### Density and volume per atom for a set of crystals that contain zirconium

For 12 crystals that contain zirconium, the density and volume per atom were calculated with SevenNet-0 using SevenNet, and the results are collected in the table below. Unlike the other columns, the mean atomic mass is not calculated but is determined by the formula alone.

```
crystal                 density (g/cm³)  mean atomic mass (u)  volume per atom (Å³)
ZrHfWMo3 (R3m)                     11.1                123.57                18.409
SrCaZrHfO6 (F-43m)                  5.7                 49.34                14.309
Zr3HfSe8 (Amm2)                     6.3                 90.33                23.769
BaCaZrTiO6 (F-43m)                  5.0                 41.25                13.631
ZrCoP (half-Heusler)                6.4                 60.38                15.671
ZrTi2GeO8 (Imm2)                    4.8                 32.30                11.138
ZrGe2SnO8 (P2/m)                    5.9                 40.27                11.308
Ba4ZrHfNb2O12 (P4/mmm)              6.7                 59.84                14.777
ZrVC2 (R-3m)                        6.3                 41.55                11.003
Zr3N (P6_322)                       6.5                 71.92                18.348
ZrOs2 (P6_3/mmc)                   15.3                157.23                17.078
ZrHfGe2O8 (C2/m)                    6.4                 45.25                11.686
```

The density ranges from 4.8 g/cm³ for ZrTi2GeO8 to 15.3 g/cm³ for ZrOs2. The mean atomic mass and the density tend to increase together: crystals with a higher mean atomic mass mostly show a higher density. Compared with Ba4ZrHfNb2O12, Zr3HfSe8 has the higher mean atomic mass (90.33 u against 59.84 u) and nevertheless the lower density (6.3 g/cm³ against 6.7 g/cm³), contrary to the tendency. Since density is the mean atomic mass divided by the volume per atom, heavier atoms can be offset by a larger volume. This is the case for Zr3HfSe8, whose volume per atom of 23.769 Å³ exceeds the 14.777 Å³ of Ba4ZrHfNb2O12, so that Zr3HfSe8 is the less dense crystal. Averaged over the 6 crystals that contain oxygen, the density is 5.8 g/cm³. For the others, the mean is 8.7 g/cm³.